Calculations with PBE in Quantum ESPRESSO gave the work function, mean nearest-neighbour distance and band gap of 15 films with (001) faces that contain oxygen, which are listed in the table.

| crystal | crystal structure | film | work function (eV) | mean nearest-neighbour distance (Å) | band gap (eV) |
|---|---|---|---|---|---|
| MnO2(001) | rutile | 7.2 Å | 5.56 | 1.8359 | 0.000 |
| Ge3S2O4(001) | – | 9 Å, S at the surface | 4.64 | 1.9169 | 0.000 |
| Ti3Se2O4(001) | – | 9 Å, Se at the surface | 5.42 | 1.9727 | 0.000 |
| VO2(001) | – | 7 Å, V at the surface | 4.82 | 1.8345 | 0.000 |
| Ba2RuO4(001) | I4/mmm | 20.4 Å | 1.99 | 2.2387 | 0.000 |
| CdO(001) | rock salt | 7.2 Å | 5.02 | 2.3780 | 0.000 |
| MoO2(001) | P4_2/mnm | 6.4 Å | 4.63 | 1.8718 | 0.000 |
| ZrSnO4(001) | I4_1/amd | 6.9 Å | 6.68 | 2.0364 | 0.000 |
| IrO2(001) | rutile | 8.0 Å | 5.04 | 1.9382 | 0.000 |
| TiFe2O5(001) | Cmcm | 5.1 Å | 5.49 | 1.8382 | 0.000 |
| Ti2O3(001) | Pnma | 4.1 Å | 3.71 | 1.8947 | 0.000 |
| KBaAg2O4(001) | – | 9 Å, K at the surface | 4.90 | 2.1914 | 0.000 |
| HfNbO4(001) | P2_1/c | 5.3 Å | 4.27 | 1.9403 | 0.000 |
| YO(001) | rock salt | 12.1 Å | 2.63 | 2.4007 | 0.000 |
| RuO2(001) | rutile | 6.2 Å | 4.53 | 1.8705 | 0.000 |

Across the entries, the mean nearest-neighbour distance and the work function varied without a clear pattern between them. Of all entries, YO(001) gave the largest mean nearest-neighbour distance (2.4007 Å) and VO2(001) the smallest (1.8345 Å).